# Calculated density of states near the Fermi level, work function, surface energy and band gap of films that contain antimony

For 8 films that contain antimony, the density of states near the Fermi level, work function, surface energy and band gap were calculated in VASP at the PBEsol level and are listed in the table.

| crystal | crystal structure | film | DOS within 0.2 eV of the Fermi level (states/eV per atom) | work function (eV) | surface energy (J/m²) | band gap (eV) |
|---|---|---|---|---|---|---|
| AuSn2Sb2(010) | Aea2 | 13.1 Å | 0.4 | 4.231 | 0.33 | 0.00 |
| NiSnSb2(11-20) | R3m | 8.4 Å | 0.6 | 4.222 | 0.12 | 0.00 |
| Ru3Sb(111) | Cu3Au type | 6.8 Å | 1.6 | 4.549 | 1.43 | 0.00 |
| AlIn2Sb2N(100) | I-4m2 | 4.1 Å | 0.2 | 4.476 | 0.41 | 0.00 |
| Ag3Sb(100) | Pmmn | 7.2 Å | 0.4 | 4.621 | 0.66 | 0.00 |
| InCo2Sb(100) | C2/m | 12.1 Å | 1.0 | 4.387 | 1.42 | 0.00 |
| TaGe2Sb(11-20) | R3m | 7.3 Å | 0.5 | 4.652 | 0.78 | 0.00 |
| TiGaSb(100) | Fdd2 | 5.3 Å | 0.8 | 4.460 | 0.91 | 0.00 |

Crystals with a higher surface energy mostly have a higher density of states near the Fermi level as well. An exception appears with Ag3Sb(100), whose surface energy of 0.66 J/m² exceeds that of NiSnSb2(11-20) (0.12 J/m²). Its density of states near the Fermi level, 0.4 states/eV per atom, is nevertheless lower than that of NiSnSb2(11-20), 0.6 states/eV per atom. With a surface energy of 1.43 J/m² for Ru3Sb(111) and 1.42 J/m² for InCo2Sb(100), the two are close in surface energy, yet their densities of states near the Fermi level differ clearly: 1.6 states/eV per atom against 1.0 states/eV per atom.